Lattice parameter c and mean nearest-neighbour distance of crystals of space group P2_1 that contain germanium

We report here the lattice parameter c and mean nearest-neighbour distance of 6 crystals of space group P2_1 that contain germanium, as calculated at the SevenNet-0 level in SevenNet.

| crystal | c (Å) | mean nearest-neighbour distance (Å) |
|---|---|---|
| HfGeO4 | 6.01 | 1.779 |
| FeNiSiGe | 4.58 | 2.353 |
| CoNiSiGe | 4.54 | 2.367 |
| GeSnO4 | 5.41 | 1.788 |
| Ni2SiGe | 4.58 | 2.392 |
| Co4Si3Ge | 6.35 | 2.331 |

Crystals with a larger lattice parameter c generally have a smaller mean nearest-neighbour distance. Ni2SiGe and CoNiSiGe depart from this pattern: with 4.58 Å against 4.54 Å, Ni2SiGe has the larger lattice parameter c, yet its mean nearest-neighbour distance of 2.392 Å is larger than the 2.367 Å found for CoNiSiGe.